For each of 12 crystals with the antifluorite structure, the bulk modulus and lattice parameter a were calculated using LDA as implemented in Quantum ESPRESSO, and the results are collected in the following table.

```
crystal  bulk modulus (GPa)  a (Å)
Li2O                     94   4.50
Na2O                     58   5.42
K2O                      38   6.16
Mg2Si                    59   6.26
Mg2Ge                    56   6.29
Na2Se                    29   6.65
Mg2Sn                    48   6.66
Na2Te                    23   7.12
K2Se                     21   7.43
K2Te                     17   7.92
Rb2Te                    15   8.26
Cs2Te                    13   8.61
```

- Cs2Te shows the largest lattice parameter a of all entries, 8.61 Å. At the other end of the range lies Li2O, with 4.50 Å.
- On the whole, the lattice parameter a tends to be smaller where the bulk modulus is higher.
- The trend does not hold for Mg2Ge and K2O. The bulk modulus is higher for Mg2Ge (56 GPa) than for K2O (38 GPa), but the lattice parameter a of Mg2Ge, 6.29 Å, is larger than the 6.16 Å of K2O.
- A mean lattice parameter a of 5.36 Å is found for the 3 crystals that contain oxygen, and a mean of 7.24 Å for all others.